## Worked example with crystals of space group Imm2: volume per atom and density

In this example, CP2K and rev-vdW-DF2 were used to calculate the volume per atom and density for 19 crystals of space group Imm2, and the results are collected in the table below. The column with the mean atomic mass is worked out from the formula and is not an output of the calculations.

```
crystal      mean atomic mass (u)  volume per atom (Å³)  density (g/cm³)
B3AsN2                       22.6                 8.310              4.5
TaSi2C3                      45.5                11.568              6.5
B3Sb2As                      58.5                17.024              5.7
TiTaVSi3                     60.7                16.012              6.3
ReMo3S8                      60.9                17.998              5.6
AlIn4AsN4                    61.7                16.980              6.0
AlIn2As2P                    72.9                26.233              4.6
VW3Se2S6                     79.4                18.549              7.1
Ga2InAs3                     79.8                25.679              5.2
Al3Ga2Sb5                    82.9                30.123              4.6
NbSbI4Cl4                    86.4                32.977              4.4
ZrHf4C4N                     86.7                12.370             11.6
WSeS                         98.3                19.490              8.4
GeSb2Te2Se2                 104.2                30.822              5.6
Ta2WMoSe8                   106.1                21.791              8.1
GaIn2Sb3                    110.8                34.328              5.4
Cd2HgTe2Se                  126.6                34.206              6.1
GeBi2Te2Se2                 129.1                32.421              6.6
Hg3TeSeS                    140.1                31.187              7.5
```

Next, compare mean atomic mass and volume per atom. In this table, a higher mean atomic mass usually goes along with a larger volume per atom. Looking closely, ZrHf4C4N and AlIn2As2P do not fit the pattern. The mean atomic mass is 86.7 u for ZrHf4C4N and 72.9 u for AlIn2As2P, while the volume per atom is 12.370 Å³ for ZrHf4C4N and 26.233 Å³ for AlIn2As2P, so the volume per atom of ZrHf4C4N is smaller.

Keep in mind that these calculations say nothing about whether every crystal here can actually be made. Some are known only on paper.